Crystals of four elements: refractive index at 193 nm, extinction coefficient at 589 nm and reflectance at 589 nm

The refractive index at 193 nm, extinction coefficient at 589 nm and reflectance at 589 nm of 10 crystals of four elements were calculated with mBJ in VASP and are listed below. Structural relaxation was done separately, with r2SCAN. It remains open from these calculations whether all of these crystals can be made. Some of them are known only on paper.

| crystal | refractive index at 193 nm | extinction coefficient at 589 nm | reflectance at 589 nm (%) |
|---|---|---|---|
| AlGa4In3P8 (Pm) | 1.659 | 0.02 | 26 |
| YScC3N6 (Cm) | 1.830 | 0.00 | 15 |
| Ba2PdPbO4 (I4/mmm) | 1.866 | 1.19 | 36 |
| Mg4ZnHgO6 (P-3m1) | 1.910 | 0.01 | 11 |
| LuScC3N6 (Cm) | 2.107 | 0.00 | 14 |
| CaAg2SiS4 (I222) | 2.179 | 0.01 | 17 |
| Ba2ZrTiO6 (P4/mmm) | 2.364 | 0.00 | 15 |
| AlGa4In3N8 (Pm) | 2.422 | 0.10 | 18 |
| ZrTiPb2O6 (P4/mmm) | 2.498 | 0.00 | 19 |
| MgAg2GeSe4 (I-4) | 2.533 | 0.27 | 25 |

The extinction coefficient at 589 nm tends to be higher where the reflectance at 589 nm is higher. An exception: the reflectance at 589 nm of ZrTiPb2O6 is higher than that of Mg4ZnHgO6 (19 % against 11 %), but its extinction coefficient at 589 nm is lower (0.00 against 0.01).